This table collects 7 hafnium vacancies in crystals that contain aluminium. Their outward shift of the neighbours, maximum shift of a host atom, defect formation energy and density of states near the Fermi level were calculated with VASP at the PBEsol level.

```
crystal	crystal structure	defect	mean outward shift of neighbours (Å)	max. shift of a host atom (Å)	defect formation energy (eV)	DOS within 0.4 eV of the Fermi level (states/eV per atom)
HfAl3	I4/mmm	Hf vacancy, cell of 31 atoms	0.0	0.122	2.287	0.30
Hf5NbAl2C4	P3m1	Hf vacancy (site 3 of 5), cell of 35 atoms	0.1	0.106	5.608	0.32
Hf4Al2CN	P-3m1	Hf vacancy (next to 3 N), cell of 31 atoms	0.1	0.103	3.514	0.35
HfAl2	P6_3/mmc	Hf vacancy, cell of 35 atoms	0.0	0.067	3.043	0.36
Hf2Al3Cu	Cm	Hf vacancy (site 2 of 2), cell of 35 atoms	-0.1	0.218	2.731	0.41
Hf3Al2WC2	P3m1	Hf vacancy (site 2 of 3), cell of 31 atoms	0.1	0.084	5.946	0.46
HfAlNi	P-62m	Hf vacancy, cell of 26 atoms	-0.1	0.476	3.360	0.56
```

There is a general trend in the table for the outward shift of the neighbours to be smaller where the maximum shift of a host atom is larger. The trend does not hold for the Hf vacancy in Hf5NbAl2C4 and the Hf vacancy in HfAl2. The Hf vacancy in Hf5NbAl2C4 has a larger maximum shift of a host atom than the Hf vacancy in HfAl2 (0.106 Å and 0.067 Å). Its outward shift of the neighbours of 0.1 Å is still larger than the 0.0 Å of the Hf vacancy in HfAl2. The maximum shift of a host atom spans from 0.067 Å for the Hf vacancy in HfAl2 up to 0.476 Å for the Hf vacancy in HfAlNi. These are neutral defects, and the energies assume atoms are exchanged with the pure elements.